Here you'll find 14 crystals that contain magnesium. For each, the effective electron mass, formation energy, volume per atom and effective hole mass were calculated with PBE in VASP.

```
crystal	structure	electron mass (mₑ)	formation energy (eV/atom)	volume per atom (Å³)	hole mass (mₑ)
MgMnSe2	Cm	3.534	-0.826	26.4	0.446
MgNb2O6	P4_2/mnm	1.625	-2.746	11.7	2.095
Mg2TiSnO6	R3	0.792	-2.509	11.1	1.752
MgHfSi2O7	C2	0.636	-3.021	11.7	2.598
CsRbMg2I6	P-6m2	0.598	-1.369	42.9	1.051
Ba3MgZn2B3O9F3	R3	0.494	-2.707	14.1	2.148
Mg4Zr2SiSnN8	P1	0.428	-0.991	13.4	2.259
Mg4HfSi2SnN8	P1	0.343	-0.985	12.4	2.551
Mg2ZnCdO4	I4/mmm	0.221	-1.847	11.0	0.724
MgCd5S6	Cm	0.152	-0.765	25.6	0.366
MgCd3Se2S2	Cmm2	0.131	-0.797	27.1	0.355
Mg2ZnCd3Se5S	P3m1	0.126	-0.825	27.2	0.337
Mg2Cd6Se5S3	Cm	0.114	-0.789	27.6	0.344
MgZnCd2Te3Se	Pmm2	0.091	-0.607	32.3	0.252
```

The largest volume per atom in the table belongs to CsRbMg2I6, at 42.9 Å³, and the smallest volume per atom belongs to Mg2ZnCdO4, at 11.0 Å³. On the whole, a higher formation energy goes along with a larger volume per atom in this table. MgCd5S6 and CsRbMg2I6 go against the trend. With -0.765 eV/atom against -1.369 eV/atom, MgCd5S6 has the higher formation energy, yet its volume per atom of 25.6 Å³ is smaller than the 42.9 Å³ of CsRbMg2I6. The 5 crystals that contain oxygen have a mean volume per atom of 11.9 Å³, the others one of 26.1 Å³.